## Computed lattice parameter a and formation energy: crystals of the CsCl type

For 15 crystals of the CsCl type, lattice parameter a and formation energy were calculated with optB88-vdW, using VASP.

```
crystal  a (Å)  formation energy (eV/atom)
FeCo     2.831                      −0.032
VFe      2.866                      −0.167
AlFe     2.868                      −0.371
TiFe     2.943                      −0.497
RuSi     2.948                      −0.475
CoMo     2.995                       0.265
VRu      3.002                      −0.215
GaIr     3.059                      −0.350
TiMo     3.154                      −0.068
WMo      3.174                      −0.014
NbMo     3.226                      −0.132
TaMo     3.228                      −0.190
ZrRu     3.266                      −0.682
ZrMo     3.335                       0.038
TiZn     4.431                      −0.202
```

No clear trend links the lattice parameter a to the formation energy in these crystals. RuSi and CoMo have nearly the same lattice parameter a, 2.948 Å and 2.995 Å, but their formation energy differs clearly: −0.475 eV/atom against 0.265 eV/atom. Of all crystals here, TiZn has the largest lattice parameter a and FeCo the smallest.